## Computed density of states near the Fermi level, substitution energy, distance to the site's neighbours and change in volume per atom for point defects in crystals that contain sulfur

Using the unnamed code at the PBE+D3(BJ) level, we obtained the density of states near the Fermi level, substitution energy, distance to the site's neighbours and change in volume per atom of 9 point defects in crystals that contain sulfur, as listed below.

```
crystal     crystal structure                                                             defect  DOS within 0.4 eV of the Fermi level (states/eV per atom)  substitution energy (eV)  mean distance to neighbours (Å)  change in volume (%)
HfNbS4                  P-3m1                                          V-doped, cell of 24 atoms                                                       0.32                      0.68                           2.4382                  -0.5
ReMo3S8                  Pmm2                                          V-doped, cell of 24 atoms                                                       0.25                     -0.50                           2.3445                  -2.0
NbMoS4                  P-6m2                                         In-doped, cell of 24 atoms                                                       0.28                      4.27                           2.5768                   2.2
NbSbS4                  P-6m2                                          P-doped, cell of 24 atoms                                                       0.53                      0.98                           2.6323                   2.0
Hf2Te2SeS                  Cm                                          I-doped, cell of 24 atoms                                                       0.24                      0.86                           2.9356                   1.7
HfNbSnS6                 P3m1                                         Ta-doped, cell of 36 atoms                                                       0.30                      1.71                           2.4740                  -1.5
Pt3SnSe6S2               P3m1                                         Sb-doped, cell of 48 atoms                                                       0.23                      0.18                           2.6522                   0.3
TaMoS4                  P-6m2  W-doped, +1% biaxial strain in the (0001) plane, cell of 24 atoms                                                       0.33                      0.14                           2.4222                   0.1
VMoS4                   P-6m2                                         Te-doped, cell of 24 atoms                                                       0.34                      1.23                           2.6988                   2.7
```

Crystals with a larger change in volume per atom tend to have a larger distance to the site's neighbours as well. For In-doped NbMoS4 and I-doped Hf2Te2SeS, the trend does not hold: the change in volume per atom is 2.2 % for In-doped NbMoS4 and 1.7 % for I-doped Hf2Te2SeS, whereas the distance to the site's neighbours is 2.5768 Å and 2.9356 Å, respectively, so the distance to the site's neighbours of In-doped NbMoS4 is smaller. In W-doped TaMoS4 and Ta-doped HfNbSnS6 we find one more exception: W-doped TaMoS4 has the larger change in volume per atom (0.1 % vs. -1.5 %), while its distance to the site's neighbours is smaller (2.4222 Å vs. 2.4740 Å).